**Point defects in crystals that contain carbon: calculated maximum shift of a host atom and density of states near the Fermi level**

Calculated values of the maximum shift of a host atom and density of states near the Fermi level are presented for 12 point defects in crystals that contain carbon. The calculations were carried out with VASP at the PBEsol level.

```
crystal      crystal structure                                             defect  max. shift of a host atom (Å)  DOS within 0.4 eV of the Fermi level (states/eV per atom)
Zr4Al2CO                 P-3m1                        C vacancy, cell of 31 atoms                            0.1                                                       0.55
Nb3C2I                   P-3m1                   B interstitial, cell of 25 atoms                            1.5                                                       0.42
TaNbCN                    P3m1                   C interstitial, cell of 37 atoms                            0.1                                                       0.36
Ti3NbAl2C2                P3m1  Nb-on-Ti antisite (site 3 of 3), cell of 32 atoms                            0.0                                                       0.36
TiMo3CN3                  P3m1         Mo vacancy (site 3 of 3), cell of 31 atoms                            0.1                                                       0.35
HfTi2CN2                  Imm2          N vacancy (site 2 of 2), cell of 29 atoms                            0.1                                                       0.34
Zr3Ta3Al2C4              P-3m1         Zr vacancy (6-fold site), cell of 35 atoms                            0.1                                                       0.33
HfTaNbC3                  Imm2                Hf-on-Ta antisite, cell of 30 atoms                            0.0                                                       0.28
Zr3HfC4                 P4/mmm         Zr vacancy (site 2 of 2), cell of 31 atoms                            0.1                                                       0.25
Zr2CN                     R-3m                        N vacancy, cell of 27 atoms                            0.1                                                       0.24
MgPbSeC                    R3m                 Se-on-C antisite, cell of 28 atoms                            0.4                                                       0.23
Si2GeC                     R3m  Ge-on-Si antisite (next to 4 C), cell of 32 atoms                            0.1                                                       0.21
```

The data provide no clear evidence of a correlation between the maximum shift of a host atom and the density of states near the Fermi level. The highest density of states near the Fermi level in the table belongs to the C vacancy in Zr4Al2CO (0.55 states/eV per atom), and the lowest to the Ge-on-Si antisite in Si2GeC (0.21 states/eV per atom).